Calculated mean nearest-neighbour distance and surface energy of films with (010) faces that contain platinum

The table below holds the mean nearest-neighbour distance and surface energy of 15 films with (010) faces that contain platinum, obtained from SevenNet-l3i5 calculations performed in SevenNet 0.13.0.

| crystal | crystal structure | film | mean nearest-neighbour distance (Å) | surface energy (J/m²) |
|---|---|---|---|---|
| NiPtRu2(010) | C2/m | 5.4 Å | 2.4961 | 2.2 |
| VPt2(010) | Immm | 7.6 Å | 2.6430 | 2.0 |
| NiPtSi2(010) | Pmc2_1 | 17.2 Å | 2.3193 | 1.8 |
| HfPtSi(010) | Pnma | 5.8 Å | 2.5244 | 1.8 |
| Cu2PdPt(010) | C2/m | 5.5 Å | 2.5682 | 1.7 |
| PtIrSi2(010) | P2_1/m | 5.4 Å | 2.3701 | 1.6 |
| TiAl3NiPt(010) | Amm2 | 3.9 Å | 2.5364 | 1.4 |
| Pd3Pt2(010) | Immm | 7.9 Å | 2.7263 | 1.4 |
| Al3CoNiPt(010) | Amm2 | 6.2 Å | 2.4738 | 1.3 |
| NiPtSiGe(010) | P2_1/m | 7.1 Å | 2.3393 | 1.2 |
| Au3Pt(010) | C2/m | 8.5 Å | 2.7609 | 1.2 |
| PtSi(010) | Pnma | 7.2 Å | 2.3953 | 1.2 |
| NiPtGe2(010) | P2_1/m | 5.5 Å | 2.3883 | 1.0 |
| NiPtSn2(010) | Pnnm | 14.2 Å | 2.6336 | 0.7 |
| Pt3Te4Se2(010) | Cm | 7.9 Å | 2.5642 | 0.6 |

Knowing the surface energy of a crystal in this table says little about its mean nearest-neighbour distance. Au3Pt(010) has the largest mean nearest-neighbour distance in the table at 2.7609 Å, while NiPtSi2(010) has the smallest at 2.3193 Å.